### The gap between filled and empty levels and maximum atomic spin moment of point defects in crystals that contain zinc

This table gives calculated gap between filled and empty levels and maximum atomic spin moment for 8 point defects in crystals that contain zinc. The method is r2SCAN+D3(BJ), and the program is the unnamed code. Before these calculations, all structures were relaxed with a different method, r2SCAN.

| crystal | crystal structure | defect | gap between filled and empty levels (eV) | max. spin moment of an atom (μB) |
|---|---|---|---|---|
| Zn5Be2Se3S4 | R3m | Zn interstitial, cell of 57 atoms | 0.1 | 0.00 |
| KZnF3 | cubic perovskite | K vacancy, cell of 34 atoms | 0.0 | 0.06 |
| ZnF2 | P4_2/mnm | Zn vacancy, cell of 23 atoms | 0.0 | 0.18 |
| ZnCu2GeS4 | Pmn2_1 | Cl-doped, cell of 32 atoms | 0.4 | 0.19 |
| MgZn5O6 | Cm | Ag-doped, cell of 36 atoms | 0.0 | 0.26 |
| ZnSiO3 | Imm2 | P-doped, cell of 50 atoms | 1.1 | 0.29 |
| Zn4CdTe4Se | Imm2 | Sb-doped, cell of 50 atoms | 0.7 | 0.34 |
| ZnS | P6_3mc | Rh-doped, cell of 32 atoms | 0.6 | 1.74 |

Rh-doped ZnS has the largest maximum atomic spin moment in the table, 1.74 μB, and the Zn interstitial in Zn5Be2Se3S4 has the smallest, at 0.00 μB. There is a tendency for the gap between filled and empty levels to be larger in crystals whose maximum atomic spin moment is larger. The tendency does not hold for the Zn vacancy in ZnF2 and the Zn interstitial in Zn5Be2Se3S4. The maximum atomic spin moment of the Zn vacancy in ZnF2 is larger (0.18 μB against 0.00 μB), but its gap between filled and empty levels is smaller (0.0 eV against 0.1 eV).